Calculated minimum direct gap and electron affinity of films that contain sulfur

Listed here are 14 films that contain sulfur together with their minimum direct gap and electron affinity, each value having been calculated at the PBE level in SIESTA 5.4.2. The crystal structures used in these calculations had previously been relaxed with PBEsol.

\begin{tabular}{lrrrr}
\hline
crystal & crystal structure & film & minimum direct gap (eV) & electron affinity (eV) \\
\hline
Cd4As2S(11-20) & P3m1 & 11.1 Å & 0.637 & 4.26 \\
SnSO(001) & P2\_13 & 8.6 Å & 0.710 & 5.17 \\
Si2P2S(010) & Cmc2\_1 & 9.4 Å & 1.325 & 4.24 \\
GaInS2(100) & Pmn2\_1 & 7.6 Å & 1.339 & 4.50 \\
MgCd3Te2S2(11-20) & R3m & 10.8 Å & 1.508 & 3.88 \\
TiCdCu2S4(100) & I-42m & 5.4 Å & 1.535 & 4.56 \\
NaLaS2(110) & I4\_1/amd & 6.1 Å & 1.817 & 2.24 \\
Be3HgSe2S2(11-20) & R3m & 7.3 Å & 1.954 & 3.58 \\
ZnCd2S3(100) & C2 & 12.0 Å & 2.028 & 4.00 \\
Zn3Hg2SeS4(11-20) & R3m & 5.9 Å & 2.215 & 3.75 \\
BaSrZn2S2O2(010) & Amm2 & 9.6 Å & 2.273 & 1.97 \\
Zn5TeSe2S2(11-20) & R3m & 6.0 Å & 2.503 & 3.10 \\
RbLiS(100) & P4/nmm & 13.1 Å & 2.624 & 1.01 \\
ZnS(11-20) & P6\_3mc & 3.8 Å & 3.614 & 2.66 \\
\hline
\end{tabular}

Of all the entries, ZnS(11-20) shows the largest minimum direct gap (3.614 eV) and Cd4As2S(11-20) the smallest (0.637 eV). As a rule, those crystals whose electron affinity is larger have a minimum direct gap that is smaller. Not every pair follows the trend. TiCdCu2S4(100), whose electron affinity is larger than that of Si2P2S(010) (4.56 eV versus 4.24 eV), has a minimum direct gap of 1.535 eV, which is larger than the 1.325 eV found for Si2P2S(010). For the 5 crystals that contain zinc, the minimum direct gap averages 2.527 eV. The other crystals have a mean value of 1.494 eV.